# Calculated maximum shift of a host atom, maximum gap near the Fermi level and defect formation energy of gallium interstitials

The maximum shift of a host atom, maximum gap near the Fermi level and defect formation energy given here for 9 gallium interstitials come from PBEsol calculations in the unnamed plane-wave code.

\begin{tabular}{lrrrrr}
\hline
crystal & crystal structure & defect & max. shift of a host atom (Å) & max. gap near the Fermi level (eV) & defect formation energy (eV) \\
\hline
Al4GaSb5 & R3m & Ga interstitial, cell of 41 atoms & 0.1 & 0.7 & 1.45 \\
Al4GaSbAs4 & R3m & Ga interstitial, cell of 41 atoms & 0.1 & 0.7 & 1.90 \\
LuGaO3 & C2/m & Ga interstitial, cell of 31 atoms & 1.3 & 1.5 & 2.64 \\
GaP & wurtzite & Ga interstitial, cell of 37 atoms & 0.1 & 1.1 & 2.84 \\
Al5Ga3AsP7 & R3m & Ga interstitial, cell of 49 atoms & 0.2 & 1.2 & 2.92 \\
ScGaIn2O6 & R3 & Ga interstitial, cell of 41 atoms & 0.5 & 1.5 & 4.18 \\
Y3Al2GaIn2N8 & Cm & Ga interstitial, cell of 33 atoms & 1.4 & 0.5 & 4.98 \\
Sc2GaInO6 & R3 & Ga interstitial, cell of 41 atoms & 1.6 & 2.1 & 5.28 \\
Al2GaInN4 & Pmm2 & Ga interstitial, cell of 33 atoms & 0.9 & 1.2 & 6.77 \\
\hline
\end{tabular}

Crystals with a higher defect formation energy mostly have a larger maximum shift of a host atom. Against this, the Ga interstitial in Al5Ga3AsP7 has a higher defect formation energy than the Ga interstitial in LuGaO3 (2.92 eV against 2.64 eV) but a smaller maximum shift of a host atom (0.2 Å against 1.3 Å). The defect formation energy is highest for the Ga interstitial in Al2GaInN4 and lowest for the Ga interstitial in Al4GaSb5, at 6.77 eV and 1.45 eV. The defect formation energy averages 5.30 eV among the 4 crystals that contain indium and 2.35 eV among the others. Defect energies are for neutral defects, with atoms exchanged with the pure elements.